Density, minimum direct gap and mean nearest-neighbour distance of crystals of space group P-4m2

Given below are density, minimum direct gap and mean nearest-neighbour distance of 8 crystals of space group P-4m2, as calculated with LDA using GPAW 26.7.0.

| crystal | density (g/cm³) | minimum direct gap (eV) | mean nearest-neighbour distance (Å) |
|---|---|---|---|
| HfSnO4 | 9.2 | 2.235 | 2.0220 |
| Hf4TiSi2SnO16 | 7.3 | 3.769 | 1.7965 |
| B2SbAs | 5.9 | 0.885 | 2.1200 |
| MgZn3O4 | 5.2 | 1.266 | 1.9414 |
| InAlSb2 | 5.2 | 0.606 | 2.6821 |
| CsMgAgSe2 | 4.8 | 0.507 | 2.8435 |
| Ga3InP4 | 4.4 | 1.285 | 2.3791 |
| AlGa2InP4 | 4.0 | 1.324 | 2.3778 |

A tendency is seen: as the mean nearest-neighbour distance rises, the minimum direct gap mostly falls. Against this trend, the minimum direct gap of Ga3InP4 (1.285 eV) is larger than that of B2SbAs (0.885 eV), even though the mean nearest-neighbour distance of Ga3InP4 (2.3791 Å) is larger than that of B2SbAs (2.1200 Å).

One more exception concerns AlGa2InP4 and MgZn3O4. The mean nearest-neighbour distance is larger for AlGa2InP4 (2.3778 Å) than for MgZn3O4 (1.9414 Å), while the minimum direct gap of AlGa2InP4 (1.324 eV) is larger than that of MgZn3O4 (1.266 eV). Hf4TiSi2SnO16 has the largest minimum direct gap in the table, at 3.769 eV. CsMgAgSe2 has the smallest, at 0.507 eV.